**Volume per atom and band gap of crystals of space group C2/m that contain gallium**

Here are 11 crystals of space group C2/m that contain gallium with their volume per atom and band gap. Every value comes from a PBEsol calculation in VASP 6.6.1.

\begin{tabular}{lrr}
\hline
crystal & volume per atom (Å³) & band gap (eV) \\
\hline
Sc4GaN5 & 10.88 & 0.319 \\
AlGa2Cu3O6 & 10.60 & 1.284 \\
Ga2O3 & 10.58 & 2.207 \\
Sc2GaIn2N5 & 11.44 & 1.422 \\
SrYGa8 & 19.76 & 0.000 \\
LiLa4GaO8 & 13.10 & 2.640 \\
Y6Sc4GaInN12 & 12.91 & 0.368 \\
SrLaGa8 & 20.24 & 0.000 \\
GaIn2Sb2As & 24.41 & 0.000 \\
YGaInP3 & 19.92 & 0.000 \\
Sc2Al2GaN5 & 9.74 & 1.159 \\
\hline
\end{tabular}

The volume per atom spans from Sc2Al2GaN5, at 9.74 Å³, to GaIn2Sb2As, at 24.41 Å³. On the whole, the crystals with a larger band gap are the ones with a smaller volume per atom. Take LiLa4GaO8 and Sc2Al2GaN5: the band gap is larger for LiLa4GaO8 (2.640 eV against 1.159 eV), but the volume per atom is larger (13.10 Å³ against 9.74 Å³).